The table below lists the distance to the site's neighbours and change in volume per atom of 16 arsenic-doped crystals, all calculated with r2SCAN+D3(BJ) in VASP 6.6.1.

| crystal | crystal structure | defect | mean distance to neighbours (Å) | change in volume (%) |
|---|---|---|---|---|
| HfSeS | P-6m2 | As-doped, cell of 24 atoms | 2.5796 | 0.706 |
| Al2SeS | P3m1 | As-doped, cell of 48 atoms | 2.4033 | 0.459 |
| GaS | P6_3/mmc | As-doped, cell of 32 atoms | 2.3641 | 0.435 |
| Hf3SeS5 | P3m1 | As-doped, cell of 36 atoms | 2.6373 | 0.205 |
| HfSnSe4 | P-3m1 | As-doped, cell of 24 atoms | 2.7183 | -0.061 |
| ZrSn2SeS5 | P3m1 | As-doped, cell of 36 atoms | 2.7113 | -0.079 |
| WMo3S8 | Pmm2 | As-doped, cell of 24 atoms | 2.5183 | -0.164 |
| WSeS | P-3m1 | As-doped, cell of 24 atoms | 2.5377 | -0.733 |
| MoSe2 | P6_3/mmc | As-doped, cell of 24 atoms | 2.5133 | -1.014 |
| Al2TeSe | P6_3mc | As-doped, cell of 32 atoms | 2.4363 | -1.181 |
| SbI3 | R-3 | As-doped, cell of 32 atoms | 2.8831 | -1.193 |
| ZrHf2Se4S2 | Cm | As-doped, cell of 27 atoms | 2.6532 | -1.241 |
| WTeS | P3m1 | As-doped, cell of 36 atoms | 2.5505 | -1.370 |
| Mo4Se7S | R3m | As-doped, cell of 24 atoms | 2.5183 | -1.611 |
| InTe | P6_3/mmc | As-doped, cell of 32 atoms | 2.6168 | -2.002 |
| Se | P3_121 | As-doped, cell of 27 atoms | 2.4240 | -3.153 |

The change in volume per atom ranges from -3.153 % for As-doped Se up to 0.706 % for As-doped HfSeS. In this table I can't see any clear relation between change in volume per atom and distance to the site's neighbours. Averaged over the 10 crystals that contain sulfur, the change in volume per atom comes to -0.339 %, compared with -1.434 % for the remaining ones.